**Crystals that contain bismuth: effective electron mass and minimum direct gap**

For 7 crystals that contain bismuth, the effective electron mass and minimum direct gap were calculated with LDA in GPAW. The values are given below. The calculations used structures previously relaxed with PBE+D3(BJ). Values of mean atomic mass follow directly from the chemical formula.

```
crystal	structure	electron mass (mₑ)	mean atomic mass (u)	minimum direct gap (eV)
YBiI6	R3	1.96	132.41	2.74
BiAsTeSe2	R3m	0.11	113.89	0.35
BiPF10	P-1	1.67	35.83	1.72
BiSbSe2I2	Pmc2_1	0.25	123.75	1.29
BiSbI6	P312	0.32	136.52	1.76
BiSbS3	P2_1/m	0.20	85.38	0.40
BiI3	P-31m	0.33	147.42	2.06
```

A larger effective electron mass tends to go with a larger minimum direct gap, though not in every case. Against the tendency, the minimum direct gap of BiPF10 is smaller than that of BiSbI6 (1.72 eV against 1.76 eV), although BiPF10 has the larger effective electron mass (1.67 mₑ against 0.32 mₑ). Mean effective electron mass: 0.26 mₑ for the 3 crystals that contain antimony, 1.02 mₑ for all others. The effective electron mass ranges from 0.11 mₑ for BiAsTeSe2 to 1.96 mₑ for YBiI6.